For 9 crystals of space group I4/mmm that contain platinum, the volume per atom, Debye temperature and Young's modulus were calculated with PET-OMat-S using UPET. The results are tabulated below.

| crystal | volume per atom (Å³) | elastic Debye temperature (K) | Young's modulus (GPa) |
|---|---|---|---|
| Pd5Pt3 | 15.3 | 237.4 | 129 |
| Al2NiPt5 | 14.5 | 314.9 | 218 |
| AlCuPt2 | 14.1 | 312.4 | 193 |
| AlCu3Pt4 | 13.9 | 284.0 | 168 |
| Co3Pd2Pt2 | 13.6 | 328.2 | 199 |
| Co3Cu2Pt2 | 12.6 | 357.0 | 213 |
| MnFeNi4Pt2 | 12.5 | 397.6 | 240 |
| Mn2Co3Pt2 | 12.2 | 421.2 | 283 |
| Co2Ni5Pt | 11.5 | 438.4 | 249 |

The Young's modulus was highest for Mn2Co3Pt2, with 283 GPa, and lowest for Pd5Pt3, with 129 GPa. The Debye temperature mostly rose with the Young's modulus across the table. An exception appeared between Al2NiPt5 and Co3Pd2Pt2. The Young's modulus was 218 GPa for Al2NiPt5 and 199 GPa for Co3Pd2Pt2, but the Debye temperature was 314.9 K and 328.2 K, so the Debye temperature of Al2NiPt5 was lower. The mean Young's modulus was 236 GPa for the 4 crystals that contain cobalt and 190 GPa for all other entries.